Computed density of states near the Fermi level and Fermi velocity of selected crystals that contain magnesium

The density of states near the Fermi level and Fermi velocity given here for 7 crystals that contain magnesium are calculated values (r2SCAN, VASP 6.6.1). The structures used in these calculations had previously been relaxed with PBEsol. The mean atomic mass is not a calculated result but follows directly from the chemical formula.

```
crystal            DOS within 0.2 eV of the Fermi level (states/eV per atom)  mean atomic mass (u)  mean Fermi velocity (×10⁵ m/s)
MgPb (Pmma)                                                             0.39                 115.8                          12.432
MgAgHgSn (F-43m)                                                        0.46                 112.9                          10.696
MgZnAgSn (F-43m)                                                        0.43                  79.1                          10.882
MgNi2Sn (Heusler)                                                       0.47                  65.1                           6.779
MgCuSe2 (R3m)                                                           0.58                  61.4                           3.593
MgZnCu2 (Heusler)                                                       0.25                  54.2                          12.741
MgCuO2 (P-6m2)                                                          0.43                  30.0                           3.006
```

In general, the Fermi velocity is lower where the density of states near the Fermi level is higher. One deviation concerns MgNi2Sn and MgCuO2: with 0.47 states/eV per atom against 0.43 states/eV per atom, MgNi2Sn has the higher density of states near the Fermi level, yet its Fermi velocity, 6.779 ×10⁵ m/s, is higher than the 3.006 ×10⁵ m/s of MgCuO2. MgCuSe2 has the highest density of states near the Fermi level of all entries, 0.58 states/eV per atom, while MgZnCu2 has the lowest density of states near the Fermi level, 0.25 states/eV per atom.